Point defects in crystals that contain oxygen: distance to the site's neighbours and maximum atomic spin moment

Below you find the distance to the site's neighbours and maximum atomic spin moment of 7 point defects in crystals that contain oxygen. None of these values were measured. They were calculated with PBEsol in VASP.

```
crystal	crystal structure	defect	mean distance to neighbours (Å)	max. spin moment of an atom (μB)
Sr2NiWO6	I4/m	Nb-doped, cell of 40 atoms	1.974	1.455
Zr3SiO8	Cmmm	Nb-doped, cell of 24 atoms	2.064	0.656
RbYO2	R-3m	Ca-doped, cell of 28 atoms	2.393	0.080
HfO2	Pca2_1	La-doped, cell of 24 atoms	2.394	0.211
Mg2ZnCdS2O2	Pm	12.5% N	2.038	0.438
BeO	P4_2/mnm	6.25% N	1.701	0.488
Mn3WO6	R-3	Mo-doped, cell of 40 atoms	1.947	4.337
```

Let us start with the maximum atomic spin moment. Mo-doped Mn3WO6 has the largest maximum atomic spin moment in the table, at 4.337 μB. Ca-doped RbYO2 has the smallest, at 0.080 μB. Now compare the distance to the site's neighbours with the maximum atomic spin moment. Crystals with a larger distance to the site's neighbours mostly have a smaller maximum atomic spin moment. This is a tendency, not a strict rule. Here is one exception. The distance to the site's neighbours of Nb-doped Sr2NiWO6 is 1.974 Å, and that of BeO with 6.25% N is 1.701 Å. So Nb-doped Sr2NiWO6 has the larger distance to the site's neighbours. But the maximum atomic spin moment of Nb-doped Sr2NiWO6 is larger: 1.455 μB, compared with 0.488 μB for BeO with 6.25% N. Compare Nb-doped Sr2NiWO6 and Mo-doped Mn3WO6. Their distance to the site's neighbours is almost the same, 1.974 Å and 1.947 Å. Their maximum atomic spin moment is clearly different, 1.455 μB and 4.337 μB.